Here are the calculated density of states near the Fermi level and surface energy of 10 films that contain titanium. Method: PBE, run in GPAW.

| crystal | crystal structure | film | DOS within 0.2 eV of the Fermi level (states/eV per atom) | surface energy (J/m²) |
|---|---|---|---|---|
| TiBeCo2(110) | Heusler | 3.9 Å | 0.82 | 2.30 |
| HfTiMo2C4(010) | C2/m | 4.7 Å | 0.41 | 2.95 |
| HfTiH4(11-20) | R-3m | 6.6 Å | 0.54 | 1.60 |
| TiMo(001) | P2_1/m | 15.2 Å | 1.30 | 2.22 |
| TiMoC2(10-10) | R-3m | 4.4 Å | 0.53 | 3.33 |
| Ti3Sn(0001) | P6_3/mmc | 9.5 Å | 1.53 | 1.53 |
| Ti2AlAs(100) | Imm2 | 3.4 Å | 1.13 | 1.41 |
| ZrTi2N3(001) | Immm | 13.9 Å | 0.40 | 2.70 |
| TiAl2(100) | Cmmm | 11.8 Å | 0.65 | 1.74 |
| TiRu(110) | CsCl type | 8.7 Å | 0.72 | 2.52 |

The density of states near the Fermi level is highest for Ti3Sn(0001), with 1.53 states/eV per atom, and lowest for ZrTi2N3(001), with 0.40 states/eV per atom. The density of states near the Fermi level and the surface energy mostly run against each other: a higher density of states near the Fermi level usually means a lower surface energy.

TiBeCo2(110) and HfTiH4(11-20) break the trend. With 0.82 states/eV per atom, the density of states near the Fermi level of TiBeCo2(110) is higher than the 0.54 states/eV per atom of HfTiH4(11-20). The surface energy of TiBeCo2(110) is higher, though: 2.30 J/m² against 1.60 J/m². This also happens for TiMoC2(10-10) and ZrTi2N3(001). TiMoC2(10-10) has the higher density of states near the Fermi level, 0.53 states/eV per atom compared with 0.40 states/eV per atom. Still, the surface energy of TiMoC2(10-10) is higher, 3.33 J/m² compared with 2.70 J/m².